Band gaps of crystals of space group C2/m that contain tellurium

Below are 10 crystals of space group C2/m that contain tellurium. The band gaps shown for them are LDA results from GPAW 26.7.0. The geometries were fixed in advance. They had been relaxed with PBEsol. The mean atomic mass needs no calculation of this kind. You can read it off the formula.

| crystal | band gap (eV) | mean atomic mass (u) |
|---|---|---|
| Pt2WTe6 | 0.00 | 148.8 |
| Pb4TeSe3 | 0.25 | 149.2 |
| LiNb2AgTe6 | 0.00 | 106.6 |
| Pb7TeSe6 | 0.18 | 146.6 |
| LiCuAgTe2 | 0.00 | 86.7 |
| Pb4Te2SeS | 0.36 | 149.4 |
| Bi2Sb2Te3Se3 | 0.00 | 128.1 |
| CdPb5Te6 | 0.19 | 159.5 |
| Pb6Te2SeS3 | 0.34 | 139.5 |
| Sn4TeSe2S | 0.00 | 99.1 |

Put the band gap next to the mean atomic mass. Where the band gap is larger, the mean atomic mass is mostly higher as well. Not every pair follows this. For Pb6Te2SeS3, the band gap is 0.34 eV, above the 0.00 eV of Pt2WTe6. But the mean atomic mass of Pb6Te2SeS3 is 139.5 u, which is lower than the 148.8 u of Pt2WTe6. Group the crystals. The 5 that contain lead have a mean band gap of 0.26 eV. The remaining ones have a mean of 0.00 eV.